This table gives calculated values, not measured ones: the minimum direct gaps of 11 crystals that contain zinc, obtained with rSCAN in VASP. A relaxation with r2SCAN precedes these calculations and supplies the crystal structures. The mean atomic mass in the table follows from the formula and is not a calculated result.

| crystal | structure | minimum direct gap (eV) | mean atomic mass (u) |
|---|---|---|---|
| ZnAl4CdO8 | F-43m | 3.9 | 30 |
| Sc4ZnCdO8 | F-43m | 3.6 | 35 |
| ZnS | P6_3mc | 2.7 | 49 |
| ZnGa4CdO8 | F-43m | 2.6 | 42 |
| Mg3Zn5Te8 | Pmm2 | 2.0 | 89 |
| ZnSn2O3 | Cmm2 | 1.8 | 58 |
| ZnIn4CdO8 | F-43m | 1.7 | 55 |
| CaZn3O4 | Amm2 | 1.6 | 38 |
| ZnCdSe2 | Pmn2_1 | 1.3 | 84 |
| ZnCd3PbTe4Se | C222 | 1.0 | 120 |
| Zn2HgTe2Se | P3m1 | 0.5 | 111 |

Where the mean atomic mass is higher, the minimum direct gap is mostly smaller. The tendency does not hold between Mg3Zn5Te8 and CaZn3O4: the mean atomic mass is 89 u for Mg3Zn5Te8 and 38 u for CaZn3O4, but the minimum direct gap is 2.0 eV for Mg3Zn5Te8 and 1.6 eV for CaZn3O4, so Mg3Zn5Te8 has the larger minimum direct gap. In the series ZnAl4CdO8 3.9 eV, ZnGa4CdO8 2.6 eV, ZnIn4CdO8 1.7 eV, one element moves down its group from entry to entry, and the minimum direct gap decreases every time. The 3 crystals that contain selenium have a mean minimum direct gap of 0.9 eV, the others a mean of 2.5 eV.